For this table we took 6 chromium vacancies and ran PBE calculations in the unnamed plane-wave code to get their maximum shift of a host atom and maximum atomic spin moment.

| crystal | crystal structure | defect | max. shift of a host atom (Å) | max. spin moment of an atom (μB) |
|---|---|---|---|---|
| Cr2CdS4 | spinel | Cr vacancy, cell of 27 atoms | 0.3 | 2.707 |
| Cr4AlCuS8 | F-43m | Cr vacancy, cell of 27 atoms | 0.2 | 2.630 |
| CrSb2 | I4/mcm | Cr vacancy, cell of 23 atoms | 0.1 | 2.610 |
| NaLiCr2O4 | P-1 | Cr vacancy, cell of 31 atoms | 0.2 | 2.292 |
| HfTiCrN3 | Imm2 | Cr vacancy, cell of 29 atoms | 0.1 | 2.052 |
| SrCrO3 | cubic perovskite | Cr vacancy, cell of 39 atoms | 0.3 | 1.475 |

Knowing the maximum atomic spin moment of a crystal in this set told us little about its maximum shift of a host atom.